In this section we compare 19 crystals of space group P4mm that contain oxygen. With r2SCAN+rVV10 in the unnamed plane-wave code, we calculate their lattice parameter a, density and band gap, which the table lists.

| crystal | a (Å) | density (g/cm³) | band gap (eV) |
|---|---|---|---|
| ZnCuO2 | 3.82 | 5.857 | 0.00 |
| CuSnO2 | 3.78 | 5.605 | 0.00 |
| ZnSn3O4 | 3.82 | 5.916 | 1.16 |
| Sr2ZrPbO6 | 4.17 | 6.470 | 1.36 |
| MgZnSn2O4 | 3.84 | 5.630 | 1.57 |
| ZnGeO2 | 3.70 | 4.919 | 1.71 |
| ZnPbO2 | 3.95 | 7.855 | 1.74 |
| ZnSnO2 | 3.82 | 5.382 | 1.76 |
| ZrCdBr2O2 | 3.68 | 5.791 | 2.10 |
| BaCaTi2O6 | 3.91 | 5.085 | 2.23 |
| BaTiO3 | 3.97 | 6.053 | 2.23 |
| BaSrTi2O6 | 5.57 | 5.631 | 2.24 |
| SrTiO3 | 3.90 | 5.143 | 2.28 |
| Sr2ZrTiO6 | 4.02 | 5.210 | 2.36 |
| PbZrO3 | 4.12 | 7.950 | 2.56 |
| Ba2ZrTiO6 | 5.75 | 6.127 | 2.86 |
| Ba2HfTiO6 | 5.73 | 7.260 | 2.95 |
| Sr2ZrSnO6 | 4.10 | 5.820 | 3.49 |
| Sr2ZrHfO6 | 4.12 | 6.403 | 4.05 |

As a rule, the table shows a larger band gap for crystals whose lattice parameter a is larger. Compared with SrTiO3, Sr2ZrPbO6 goes against the trend. It has a larger lattice parameter a, 4.17 Å instead of 3.90 Å, and still its band gap of 1.36 eV is smaller than the 2.28 eV of SrTiO3. With a lattice parameter a of 3.78 Å for CuSnO2 and 3.82 Å for ZnSnO2, the two crystals are almost equal in this respect, yet the band gap is 0.00 eV for CuSnO2 and 1.76 eV for ZnSnO2.